### Bulk modulus, longitudinal speed of sound and static permittivity in a set of crystals of four elements

For 11 crystals of four elements the calculated bulk modulus, longitudinal speed of sound and static permittivity are given below. The calculations used PBEsol and were run in VASP.

| crystal | bulk modulus (GPa) | longitudinal speed of sound (km/s) | static relative permittivity |
|---|---|---|---|
| Si2GeSnO8 (Immm) | 247.73 | 8.8 | 14.22 |
| Hf2GeSnO8 (P2/m) | 216.68 | 6.6 | 19.09 |
| Y2AlGaO6 (P-6m2) | 178.96 | 7.5 | 18.65 |
| AlGaInN3 (P2_1) | 173.98 | 7.2 | 10.87 |
| MgScGaO4 (Imma) | 161.75 | 7.7 | 12.81 |
| Mg4ZnCdO6 (P2/m) | 159.43 | 7.3 | 16.51 |
| Al6SbAs3P2 (P31m) | 73.26 | 6.0 | 11.77 |
| BeCd3SeS3 (R3m) | 65.73 | 4.5 | 9.80 |
| Zn3PbSe2S2 (Cmm2) | 48.12 | 3.5 | 14.12 |
| VCu3Se3S (R3m) | 42.94 | 3.8 | 8.92 |
| Cs2TiAg2Se4 (P4_2/mcm) | 25.92 | 2.9 | 8.77 |

There is a tendency for static permittivity and bulk modulus to go up together, with some exceptions. Compare Zn3PbSe2S2 and AlGaInN3: static permittivity 14.12 and 10.87, bulk modulus 48.12 GPa and 173.98 GPa. Here the crystal with the higher static permittivity has the lower bulk modulus, against the trend. Of all entries, Hf2GeSnO8 shows the highest static permittivity (19.09) and Cs2TiAg2Se4 the lowest (8.77). The 5 crystals that contain oxygen have a mean static permittivity of 16.26, the others one of 10.71.